Volume per atom, formation energy and net spin moment per atom outside the frozen 4f shells for a set of crystals of space group Immm that contain silicon

For 8 crystals of space group Immm that contain silicon, the table gives the volume per atom, formation energy and net spin moment per atom outside the frozen 4f shells as obtained from PBE calculations carried out with VASP 6.6.1. No calculation enters the mean atomic mass. It follows from the formula of each crystal.

```
crystal       volume per atom (Å³)  formation energy (eV/atom)  net moment per atom, without frozen 4f (μB)  mean atomic mass (u)
DyFe10Si2                    12.59                      -0.249                                        1.548                 59.78
Ho3Ga2Fe4Si2                 16.95                      -0.417                                        0.671                 83.07
PrErCo2Si4                   16.91                      -0.624                                        0.000                 67.30
Tb3Ga5Co2Si4                 16.92                      -0.515                                        0.000                 75.40
Sm3Mn4Si4                    17.81                      -0.447                                        0.000                 71.20
Tm3Fe4Si4                    15.87                      -0.582                                        0.000                 76.59
Nd3Fe3Si8                    16.41                      -0.443                                        0.000                 58.92
Dy2TmNi4Si4                  15.86                      -0.781                                        0.000                 76.46
```

There is a general tendency in the table for the formation energy to be higher when the net spin moment per atom outside the frozen 4f shells is larger.

With PBE, calculated volumes usually come out slightly too large, and the densities correspondingly slightly too low.